Band gap, volume per atom and formation energy: values for crystals that contain oxygen

Listed here are 7 crystals that contain oxygen with their band gap, volume per atom and formation energy. The values were calculated with PBEsol, using SIESTA 5.4.2. The mean atomic mass is not a calculated result but follows directly from the formula.

| crystal | band gap (eV) | volume per atom (Å³) | mean atomic mass (u) | formation energy (eV/atom) |
|---|---|---|---|---|
| CoPtSeO (R3m) | 0.000 | 13.65 | 87 | -0.2680 |
| SrCaPt6O8 (Pm-3) | 0.000 | 12.26 | 89 | -1.2326 |
| ZnIn2GeO6 (I4/m) | 0.231 | 11.03 | 46 | -1.4305 |
| MgGeO2 (Cmc2_1) | 1.634 | 11.99 | 32 | -1.8205 |
| W2MoO9 (Cmmm) | 0.158 | 15.06 | 51 | -2.1991 |
| TaBiO4 (Cmmm) | 1.820 | 14.21 | 76 | -2.2362 |
| LuYO3 (P3m1) | 4.151 | 12.94 | 62 | -3.6694 |

A larger band gap generally goes with a lower formation energy in this table, with some exceptions. One exception is ZnIn2GeO6: its band gap of 0.231 eV is larger than the 0.158 eV of W2MoO9, but its formation energy, -1.4305 eV/atom, is higher than that of W2MoO9, -2.1991 eV/atom. Band gaps from PBEsol tend to fall below the measured ones. Calculations of this kind do not show whether all of these crystals can be made, and some exist only on paper.